## Sheets that contain tungsten: mean nearest-neighbour distance and layer spacing

Each row holds one of 9 sheets that contain tungsten. The columns give the mean nearest-neighbour distance and layer spacing, calculated with SevenNet-0+D3(BJ) in SevenNet 0.13.0.

\begin{tabular}{lrrr}
\hline
crystal & form & mean nearest-neighbour distance (Å) & layer spacing (Å) \\
\hline
Cu2WP2Cl2 & 3 layers & 2.28 & 5.2862 \\
WMoS4 & 2 layers & 2.41 & 5.9269 \\
WS2 & 2 layers & 2.41 & 6.0120 \\
WSeS & 2 layers & 2.45 & 6.2385 \\
W2Se3S & 2 layers & 2.47 & 6.3365 \\
WMoSe4 & 2 layers & 2.53 & 6.3877 \\
WSe2 & 2 layers & 2.54 & 6.4198 \\
WTeS & 4 layers & 2.52 & 6.5728 \\
WMoTe4 & 2 layers & 2.72 & 6.8534 \\
\hline
\end{tabular}

In most cases, the crystal with the larger mean nearest-neighbour distance also has the larger layer spacing. Some pairs break this pattern. WMoSe4 and WTeS go against this tendency. WMoSe4 has the larger mean nearest-neighbour distance of the two (2.53 Å against 2.52 Å). Yet its layer spacing is smaller (6.3877 Å against 6.5728 Å). The largest layer spacing in the table belongs to WMoTe4, at 6.8534 Å. The smallest belongs to Cu2WP2Cl2, at 5.2862 Å.